### Crystals of space group P3m1 that contain selenium: degree of spin polarisation near the Fermi level and lattice parameter a

Below are rev-vdW-DF2 results for 7 crystals of space group P3m1 that contain selenium. The calculations were run in VASP and give the degree of spin polarisation near the Fermi level and lattice parameter a of each crystal.

| crystal | degree of spin polarisation (%) | a (Å) |
|---|---|---|
| VPtSe3S | 75.9 | 3.599 |
| MnWSe2S2 | 77.2 | 3.205 |
| VPtSnSe6 | 70.2 | 3.719 |
| CrSeS | 76.1 | 3.391 |
| CrMoSnSe6 | 45.0 | 3.590 |
| PtReSe4 | 77.5 | 3.621 |
| Ti2VSe4S2 | 19.9 | 3.420 |

Knowing the degree of spin polarisation near the Fermi level of a crystal in this table does not help predict its lattice parameter a. Of all crystals listed, VPtSnSe6 has the largest lattice parameter a (3.719 Å). MnWSe2S2 has the smallest lattice parameter a (3.205 Å). Of the crystals listed, 3 contain platinum. These have a mean lattice parameter a of 3.646 Å, compared with 3.401 Å for the remainder.